Calculated mean nearest-neighbour distance and energy above the bulk of single layers

Below are 10 single layers with their mean nearest-neighbour distance and energy above the bulk. Each value was computed in UPET at the PET-OMat-S+D3(BJ) level.

| crystal | mean nearest-neighbour distance (Å) | energy above the bulk (J/m²) |
|---|---|---|
| CdCl2 | 2.6607 | 0.19 |
| SbI3 | 3.0336 | 0.21 |
| MgPSe3 | 2.3146 | 0.31 |
| LaIO | 2.7529 | 0.34 |
| Zn2NCl | 2.0561 | 0.34 |
| Bi2Sb4Te9 | 3.0260 | 0.39 |
| Hf2TiS6 | 2.4779 | 0.42 |
| TiPBr | 2.4952 | 0.47 |
| TaReS4 | 2.4087 | 0.53 |
| Mo2TeSe3 | 2.5602 | 0.56 |

The mean nearest-neighbour distance gives no useful guide to the energy above the bulk for these crystals. Of all entries, SbI3 shows the largest mean nearest-neighbour distance, 3.0336 Å. At the other end is Zn2NCl, with 2.0561 Å.